We calculated the mean nearest-neighbour distance and surface energy of 9 films with (110) faces that contain nitrogen with SevenNet-l3i5 in SevenNet and list the results below.

```
crystal         crystal structure    film  mean nearest-neighbour distance (Å)  surface energy (J/m²)
ZrN(110)                rock salt  19.3 Å                                2.273                  2.251
Zr2HfCN2(110)                I4mm   6.9 Å                                2.254                  1.424
ScN(110)                rock salt   6.4 Å                                2.087                  2.358
Nb2Cr2CN(110)                P4mm   6.4 Å                                2.017                  1.997
Ti2N(110)                I4_1/amd   5.8 Å                                1.982                  1.965
TiMoN(110)                   Imma   4.5 Å                                1.980                  2.187
GaN(110)              zinc blende   6.4 Å                                1.900                  1.639
Al2Ga2PN3(110)               Fmm2   4.8 Å                                1.837                  1.327
LiNO2(110)                   Imm2  13.9 Å                                1.483                  0.065
```

The surface energy ranges from 0.065 J/m² for LiNO2(110) to 2.358 J/m² for ScN(110). Ordered by surface energy, the crystals fall roughly into the same order of mean nearest-neighbour distance. Compared with Zr2HfCN2(110), TiMoN(110) has a higher surface energy (2.187 J/m² against 1.424 J/m²) but a smaller mean nearest-neighbour distance (1.980 Å against 2.254 Å), contrary to the trend.